Maximum zone-centre phonon frequency without LO shift, mean nearest-neighbour distance and minimum optical phonon frequency in a set of crystals that contain lithium

Here we look at 9 crystals that contain lithium. Their maximum zone-centre phonon frequency without LO shift, mean nearest-neighbour distance and minimum optical phonon frequency were calculated with MACE-MPA-0, using MACE, and are given in the table.

```
crystal     structure  max. phonon at Γ, no LO shift (cm⁻¹)  mean nearest-neighbour distance (Å)  min. optical phonon at Γ (cm⁻¹)
Li4SiCO6           C2                               1351.65                                 1.62                             −147
LiOsSi2O6       Fm-3m                                779.75                                 2.06                             −280
Li4SnO4           P-1                                648.38                                 1.98                              103
LiCuPt2O6         R32                                592.60                                 1.90                             −213
NaLiNi4O6       P-3m1                                440.06                                 2.05                               59
Li2Al2SeS3         C2                                413.13                                 2.34                               99
LiInTe2          P3m1                                373.55                                 2.75                               39
LiInPt2        P4/mmm                                337.98                                 2.80                               84
Ca3Li3CdPb       R-3m                                263.89                                 3.37                              −81
```

The largest mean nearest-neighbour distance we found belongs to Ca3Li3CdPb, at 3.37 Å. The smallest belongs to Li4SiCO6, at 1.62 Å. In general, the maximum zone-centre phonon frequency without LO shift goes down as the mean nearest-neighbour distance goes up, although not in every case. LiOsSi2O6 and LiCuPt2O6 depart from this pattern. The mean nearest-neighbour distance is larger for LiOsSi2O6 (2.06 Å) than for LiCuPt2O6 (1.90 Å), yet the maximum zone-centre phonon frequency without LO shift of LiOsSi2O6, at 779.75 cm⁻¹, is higher than the 592.60 cm⁻¹ found for LiCuPt2O6. The phonon table uses negative numbers for imaginary frequencies. Where one of these shows up, the structure is not stable in this form.